### Calculated density and volume per atom for crystals that contain lanthanum

The table lists the density and volume per atom of 14 crystals that contain lanthanum, calculated with PET-MAD-S 1.6 in UPET 0.3.1. Mean atomic masses come from the chemical formulas, not from the calculations.

| crystal | density (g/cm³) | mean atomic mass (u) | volume per atom (Å³) |
|---|---|---|---|
| LaRu2P2 (I4/mmm) | 7.4 | 81 | 18.09 |
| LaY2Cd3 (P-3m1) | 6.6 | 109 | 27.38 |
| La2CuHgSb4 (P-4m2) | 8.1 | 129 | 26.51 |
| LaYV2O8 (I-4m2) | 4.4 | 38 | 14.25 |
| LaTiO3 (Pnma) | 6.4 | 47 | 12.27 |
| La2Ru6SiGe3 (P-6m2) | 9.0 | 94 | 17.34 |
| LiLaSO (P4/nmm) | 4.6 | 48 | 17.64 |
| LaNiBN (P4/nmm) | 7.2 | 56 | 12.88 |
| NaLaZr2O6 (Imm2) | 5.4 | 44 | 13.47 |
| LaTe (CsCl type) | 7.2 | 133 | 30.75 |
| LaWAs3 (R-3c) | 8.0 | 110 | 22.76 |
| LaInPd (P-62m) | 8.3 | 120 | 24.16 |
| La2AgAu4Pb (R-3m) | 12.3 | 173 | 23.23 |
| NaLaW2O8 (I-4) | 6.6 | 55 | 13.83 |

As the mean atomic mass rises, the volume per atom mostly rises too, though not in every case. Despite a mean atomic mass of 56 u, higher than the 38 u of LaYV2O8, LaNiBN has a volume per atom of 12.88 Å³, which is smaller than the 14.25 Å³ of LaYV2O8. Here too the tendency fails, for La2AgAu4Pb and LaY2Cd3. La2AgAu4Pb has the higher mean atomic mass (173 u against 109 u), and still its volume per atom is smaller (23.23 Å³ against 27.38 Å³ for LaY2Cd3). For the 5 crystals that contain oxygen, the mean volume per atom is 14.29 Å³, compared with 22.57 Å³ for all other entries.